**How crystals that contain magnesium differ in longitudinal speed of sound and shear modulus**

None of the values below were measured. The longitudinal speed of sound and shear modulus of these 16 crystals that contain magnesium were calculated with PBE in Quantum ESPRESSO 7.5. No calculation was needed for the mean atomic mass, which the formula determines.

```json
[
  {"crystal": "MgSiN2 (P3m1)", "longitudinal speed of sound (km/s)": 9.248, "shear modulus (GPa)": 81.7, "mean atomic mass (u)": 20.1},
  {"crystal": "MgSiO3 (C2/m)", "longitudinal speed of sound (km/s)": 8.206, "shear modulus (GPa)": 60.0, "mean atomic mass (u)": 20.1},
  {"crystal": "MgGeN2 (P3m1)", "longitudinal speed of sound (km/s)": 7.250, "shear modulus (GPa)": 70.3, "mean atomic mass (u)": 31.2},
  {"crystal": "MgSnN2 (I-42d)", "longitudinal speed of sound (km/s)": 6.382, "shear modulus (GPa)": 59.6, "mean atomic mass (u)": 42.8},
  {"crystal": "MgCdO2 (P4/mmm)", "longitudinal speed of sound (km/s)": 6.166, "shear modulus (GPa)": 64.3, "mean atomic mass (u)": 42.2},
  {"crystal": "MgZn4CdO6 (Cm)", "longitudinal speed of sound (km/s)": 5.658, "shear modulus (GPa)": 36.4, "mean atomic mass (u)": 41.2},
  {"crystal": "RbMgF3 (cubic perovskite)", "longitudinal speed of sound (km/s)": 5.508, "shear modulus (GPa)": 41.1, "mean atomic mass (u)": 33.4},
  {"crystal": "MgZnW2O8 (P2)", "longitudinal speed of sound (km/s)": 5.368, "shear modulus (GPa)": 52.4, "mean atomic mass (u)": 48.8},
  {"crystal": "MgZnCdO3 (P3m1)", "longitudinal speed of sound (km/s)": 5.348, "shear modulus (GPa)": 30.3, "mean atomic mass (u)": 41.7},
  {"crystal": "Rb2CaMgF6 (Fm-3m)", "longitudinal speed of sound (km/s)": 5.210, "shear modulus (GPa)": 32.3, "mean atomic mass (u)": 34.9},
  {"crystal": "Mg4ZnSe5 (I4/m)", "longitudinal speed of sound (km/s)": 5.056, "shear modulus (GPa)": 40.3, "mean atomic mass (u)": 55.7},
  {"crystal": "Mg3Se2S (P3m1)", "longitudinal speed of sound (km/s)": 4.997, "shear modulus (GPa)": 17.2, "mean atomic mass (u)": 43.8},
  {"crystal": "MgZnCdS3 (P3m1)", "longitudinal speed of sound (km/s)": 4.987, "shear modulus (GPa)": 21.2, "mean atomic mass (u)": 49.7},
  {"crystal": "MgZn3Se4 (Pmm2)", "longitudinal speed of sound (km/s)": 4.310, "shear modulus (GPa)": 23.4, "mean atomic mass (u)": 67.0},
  {"crystal": "BaMg2Sb2 (P-3m1)", "longitudinal speed of sound (km/s)": 3.963, "shear modulus (GPa)": 24.1, "mean atomic mass (u)": 85.9},
  {"crystal": "BaMg2Bi2 (P-3m1)", "longitudinal speed of sound (km/s)": 3.210, "shear modulus (GPa)": 20.6, "mean atomic mass (u)": 120.8}
]
```

By and large, the higher the longitudinal speed of sound, the higher the shear modulus. Not every pair fits. With a longitudinal speed of sound of 4.997 km/s, Mg3Se2S is ahead of BaMg2Sb2 at 3.963 km/s, but its shear modulus of 17.2 GPa is lower than the 24.1 GPa of BaMg2Sb2. On average, the longitudinal speed of sound comes to 7.627 km/s for the 3 crystals that contain nitrogen, and to 5.230 km/s for the rest. MgSiN2 tops the list for longitudinal speed of sound with 9.248 km/s, while BaMg2Bi2 comes last with 3.210 km/s.

Some of these crystals exist only on paper, and calculations of this kind cannot show which of them can be made.